### Calculated band gap, volume per atom and density of crystals of space group P1

The table holds band gap, volume per atom and density for 8 crystals of space group P1. The values come from PBE calculations run in VASP. The mean atomic mass column follows directly from each formula.

```
crystal	band gap (eV)	mean atomic mass (u)	volume per atom (Å³)	density (g/cm³)
GaAlAs2	0.89	62	23.6	4.3
SnAs2Se	0.15	87	28.3	5.1
AlInTl2B4Sb4P4	0.06	75	23.3	5.4
BeSn2S3	1.02	57	28.1	3.4
Mg4Se	0.00	35	26.7	2.2
TiH5	0.00	9	7.9	1.8
MgSi6C6	0.00	20	15.8	2.1
Be2SbP3	0.00	39	17.9	3.6
```

The tendency is clear but not strict: a higher mean atomic mass usually means a larger band gap. SnAs2Se and BeSn2S3 do not fit. The mean atomic mass is higher for SnAs2Se (87 u against 57 u), while the band gap of SnAs2Se is smaller (0.15 eV against 1.02 eV).

Volumes from PBE tend to be slightly too large, which makes the densities slightly too low.